I ran r2SCAN calculations in the unnamed code on 6 crystals that contain nitrogen, and the table below collects their effective electron mass, maximum zone-centre phonon frequency without LO shift, mean nearest-neighbour distance and minimum direct gap.

<table>
<tr><th>crystal</th><th>electron mass (mₑ)</th><th>max. phonon at Γ, no LO shift (cm⁻¹)</th><th>mean nearest-neighbour distance (Å)</th><th>minimum direct gap (eV)</th></tr>
<tr><td>Sc2AlGaN4 (I-4)</td><td>1.77</td><td>656.9</td><td>1.963</td><td>3.327</td></tr>
<tr><td>HfSi3Ge2N8 (Cc)</td><td>0.42</td><td>1027.2</td><td>1.769</td><td>3.545</td></tr>
<tr><td>Si3Ge2SnN8 (Cc)</td><td>0.36</td><td>1025.7</td><td>1.766</td><td>3.350</td></tr>
<tr><td>AlN (wurtzite)</td><td>0.31</td><td>740.1</td><td>1.888</td><td>4.880</td></tr>
<tr><td>Zn2GaPN4 (I-4)</td><td>0.29</td><td>884.1</td><td>1.786</td><td>3.388</td></tr>
<tr><td>Si2GeSn3N8 (Cm)</td><td>0.25</td><td>889.4</td><td>1.912</td><td>1.604</td></tr>
</table>

Of all entries, HfSi3Ge2N8 shows the highest maximum zone-centre phonon frequency without LO shift, 1027.2 cm⁻¹. At the other end is Sc2AlGaN4, with 656.9 cm⁻¹. Where the maximum zone-centre phonon frequency without LO shift is higher, the mean nearest-neighbour distance is usually smaller. I note an exception in HfSi3Ge2N8 and Si3Ge2SnN8. The maximum zone-centre phonon frequency without LO shift is 1027.2 cm⁻¹ for HfSi3Ge2N8 and 1025.7 cm⁻¹ for Si3Ge2SnN8, and the mean nearest-neighbour distance is 1.769 Å and 1.766 Å, so the mean nearest-neighbour distance of HfSi3Ge2N8 is larger. For the 3 entries that contain germanium, the mean maximum zone-centre phonon frequency without LO shift comes to 980.8 cm⁻¹. For the others it is 760.4 cm⁻¹.